## Formation energies across crystals that contain tin

This table gives formation energies for 11 crystals that contain tin. Calculations done in VASP at the PBE level. Mean atomic mass is not a calculated result. It follows from the formula.

```
crystal,formation energy (eV/atom),mean atomic mass (u)
Ge3SnSb4 (P-3m1),0.14,103
Nb5CrSn5 (Immm),-0.03,101
InAg9SnBi (P3m1),0.01,118
Ge5Sn7 (P3m1),0.06,100
Zr2GaNi12Sn11 (P-6m2),-0.26,87
HfZn4SnO8 (P2/m),-1.87,49
TiSnPb2O6 (Pmm2),-1.85,68
SrMn2Sn2 (Cmcm),0.02,87
NiPdSn2 (Pmc2_1),-0.35,101
Ba2TiSnO6 (Amm2),-2.64,54
Er3Co8Sn4 (P6_3mc),-0.30,97
```

The formation energy of Ge3SnSb4 is the highest here, 0.14 eV/atom. That of Ba2TiSnO6 is the lowest, -2.64 eV/atom. Trend: higher formation energy, higher mean atomic mass. It holds for most rows, not all.

SrMn2Sn2 and NiPdSn2 go against this. Formation energy: 0.02 eV/atom for SrMn2Sn2, -0.35 eV/atom for NiPdSn2. Mean atomic mass: 87 u for SrMn2Sn2, 101 u for NiPdSn2. So SrMn2Sn2 has the higher formation energy but the lower mean atomic mass. 3 crystals contain oxygen. Their mean formation energy is -2.12 eV/atom. The others average -0.09 eV/atom.